Computed change in volume per atom, maximum gap near the Fermi level and maximum atomic spin moment for point defects in crystals that contain tellurium

We computed the change in volume per atom, maximum gap near the Fermi level and maximum atomic spin moment of 11 point defects in crystals that contain tellurium at the PBEsol level in VASP 6.6.1, and the table gathers the values.

| crystal | crystal structure | defect | change in volume (%) | max. gap near the Fermi level (eV) | max. spin moment of an atom (μB) |
|---|---|---|---|---|---|
| BeTeO4 | I-4 | Au-doped, cell of 30 atoms | 6.62 | 1.67 | 0.4 |
| Mg4TeSe3 | P-43m | Bi-doped, cell of 32 atoms | 1.99 | 0.87 | 0.3 |
| Sr2CaTeO6 | P2_1/c | 4.17% N | 0.59 | 2.28 | 0.5 |
| Li2ZrTeO6 | R3 | Nb-doped, cell of 40 atoms | 0.51 | 2.91 | 0.1 |
| ZnCd2Te3 | I-4m2 | V-doped, cell of 30 atoms | 0.46 | 0.40 | 2.4 |
| Cd3TeO6 | P2_1/c | 4.17% N | 0.33 | 0.29 | 0.5 |
| MgTe | wurtzite | Sb-doped, cell of 36 atoms | 0.20 | 1.96 | 0.2 |
| Mg4Te3Se | P-4m2 | As-doped, cell of 32 atoms | 0.19 | 1.60 | 0.3 |
| CdTe | zinc blende | 12.5% Nb | -0.03 | 0.60 | 1.7 |
| In2CuAgTe4 | I-4 | Ti-doped, cell of 32 atoms | -0.91 | 0.28 | 0.7 |
| KLiTe | P4/nmm | 25% Co, +1.5% biaxial strain in the (001) plane | -1.97 | 0.32 | 1.7 |

V-doped ZnCd2Te3 has the largest maximum atomic spin moment in the table, at 2.4 μB, and Nb-doped Li2ZrTeO6 has the smallest maximum atomic spin moment, at 0.1 μB. Crystals with a larger maximum atomic spin moment tend to have a smaller maximum gap near the Fermi level, though not necessarily without exceptions. One departure concerns Sr2CaTeO6 with 4.17% N and Bi-doped Mg4TeSe3. With 0.5 μB, Sr2CaTeO6 with 4.17% N has a larger maximum atomic spin moment than Bi-doped Mg4TeSe3 with 0.3 μB, but its maximum gap near the Fermi level is larger: 2.28 eV compared with 0.87 eV. The tendency also fails for V-doped ZnCd2Te3 compared with Ti-doped In2CuAgTe4. The maximum atomic spin moment of V-doped ZnCd2Te3 is larger (2.4 μB against 0.7 μB), and yet its maximum gap near the Fermi level is larger than that of Ti-doped In2CuAgTe4 (0.40 eV against 0.28 eV).